Band gap and mean nearest-neighbour distance for a set of films with (11-20) faces

The following values of band gap and mean nearest-neighbour distance were computed for 12 films with (11-20) faces. All calculations were performed with PBE in VASP 6.6.1.

| crystal | crystal structure | film | band gap (eV) | mean nearest-neighbour distance (Å) |
|---|---|---|---|---|
| Ga3AsP2(11-20) | P3m1 | 5.9 Å | 0.452 | 2.382 |
| ZrWN2(11-20) | P-6m2 | 7.3 Å | 0.000 | 2.094 |
| Pb3TeSeS(11-20) | P3m1 | 6.6 Å | 0.704 | 2.794 |
| ScAlN2(11-20) | P3m1 | 10.0 Å | 2.169 | 1.915 |
| Fe2TeSe(11-20) | P-6m2 | 8.0 Å | 0.000 | 2.485 |
| AlInSbP(11-20) | R3m | 6.4 Å | 0.202 | 2.525 |
| Co2Pd(11-20) | CdI2 type | 5.3 Å | 0.000 | 2.415 |
| AlGaSbAs(11-20) | R3m | 10.6 Å | 0.551 | 2.525 |
| GaP(11-20) | wurtzite | 3.9 Å | 1.992 | 2.305 |
| HfMoN2(11-20) | P-6m2 | 7.4 Å | 0.000 | 2.119 |
| PtTeS(11-20) | P3m1 | 3.8 Å | 0.636 | 2.334 |
| Pd2Ir2SiGe(11-20) | P3m1 | 6.2 Å | 0.000 | 2.434 |

Although the mean nearest-neighbour distance is almost equal for GaP(11-20) (2.305 Å) and PtTeS(11-20) (2.334 Å), a clear difference in band gap is found, 1.992 eV compared with 0.636 eV. No clear relation between the mean nearest-neighbour distance and the band gap can be seen in this table.